The table lists the effective hole mass, mean nearest-neighbour distance and minimum direct gap of 11 crystals that contain indium, calculated with revPBE in SIESTA. The mean atomic mass is not a calculated result but follows directly from the chemical formula.

```
crystal,mean atomic mass (u),hole mass (mₑ),mean nearest-neighbour distance (Å),minimum direct gap (eV)
InP (wurtzite),73,0.114,2.61,0.5
InAgPCl (P3m1),72,0.204,2.54,0.9
Ga2InAsP2 (Imm2),65,0.090,2.48,0.4
YIn2N3 (P-3m1),60,0.669,2.41,0.7
YScInN3 (I4mm),48,0.363,2.29,0.7
Sc2InN3 (P-3m1),41,0.425,2.29,2.2
RbZr2InO6 (I-42m),48,1.482,2.21,1.5
AlGaIn4N6 (Cm),53,0.151,2.07,0.3
In2Ge2O7 (C2/m),44,1.323,1.87,1.4
InBN2 (P-4m2),38,0.295,1.81,0.8
InBN2 (P3m1),38,0.338,1.73,0.8
```

A larger minimum direct gap is, in most cases, accompanied by a larger effective hole mass. The trend does not hold for InAgPCl and YIn2N3. Although the minimum direct gap of InAgPCl is larger (0.9 eV compared with 0.7 eV), its effective hole mass is smaller, at 0.204 mₑ against 0.669 mₑ. A second exception is found for Sc2InN3 and In2Ge2O7. Sc2InN3 has the larger minimum direct gap of the two (2.2 eV against 1.4 eV), yet its effective hole mass is smaller than that of In2Ge2O7 (0.425 mₑ against 1.323 mₑ). The minimum direct gap spans from 0.3 eV for AlGaIn4N6 to 2.2 eV for Sc2InN3.